Bulk modulus, band gap and Young's modulus across crystals that contain boron

The table below has 7 crystals that contain boron in it. The columns are bulk modulus, band gap and Young's modulus. None of it is measured. It all comes from vdW-DF-C09 runs in SIESTA.

```
crystal        bulk modulus (GPa)  band gap (eV)  Young's modulus (GPa)
BN (wurtzite)              381.05          5.199                 860.91
BP (wurtzite)              164.97          1.068                 357.00
BN (P6_3/mmc)              163.59          3.047                 260.46
GaBP2 (R3m)                108.77          0.403                 188.74
GaBP2 (P3m1)               106.18          0.320                 187.29
B2PN (P-6m2)               105.92          0.000                 139.26
InBSbP (R3m)                73.56          0.546                 110.58
```

For the band gap, the two ends are BN (wurtzite) at 5.199 eV and B2PN at 0.000 eV. Put the band gap next to the bulk modulus. Mostly, when one goes up, so does the other. But look at InBSbP and GaBP2 (P3m1). InBSbP has the larger band gap, 0.546 eV against 0.320 eV. Yet its bulk modulus is lower: 73.56 GPa against 106.18 GPa.